## Computed values for crystals that contain zirconium: effective hole mass and effective electron mass

I calculated the effective hole mass and effective electron mass of 8 crystals that contain zirconium with rSCAN, using VASP, and put the results in the table below. I took the crystal structures from an earlier relaxation with PBEsol and did not relax them again. I didn't compute the mean atomic mass. It is simply worked out from the formula.

| crystal | structure | hole mass (mₑ) | electron mass (mₑ) | mean atomic mass (u) |
|---|---|---|---|---|
| Ba2ZrSnO6 | P4/mmm | 1.264 | 0.32 | 58.1 |
| ZrHf2Pb3O9 | Amm2 | 0.593 | 0.35 | 80.9 |
| ZrHfSn2O8 | P-1 | 1.701 | 0.43 | 52.9 |
| ZrTiPb2S6 | Amm2 | 0.620 | 0.50 | 74.6 |
| Zr2HfSnO8 | P-1 | 1.832 | 0.57 | 50.6 |
| Zr2HfSiO8 | Pmmm | 2.497 | 0.60 | 43.1 |
| BaSrZrTiO6 | Pmmm | 1.280 | 0.64 | 46.0 |
| Zr2HfO6 | P-3m1 | 0.711 | 0.93 | 50.8 |

I get the largest effective electron mass for Zr2HfO6, 0.93 mₑ, and the smallest effective electron mass for Ba2ZrSnO6, 0.32 mₑ. The mean atomic mass and the effective electron mass run against each other fairly well: a higher mean atomic mass mostly means a smaller effective electron mass, with some exceptions. I'd point to Zr2HfO6 and Zr2HfSiO8 as one exception. The mean atomic mass is 50.8 u for Zr2HfO6 and 43.1 u for Zr2HfSiO8, while the effective electron mass is 0.93 mₑ for Zr2HfO6 and 0.60 mₑ for Zr2HfSiO8, so the effective electron mass of Zr2HfO6 is larger despite its higher mean atomic mass.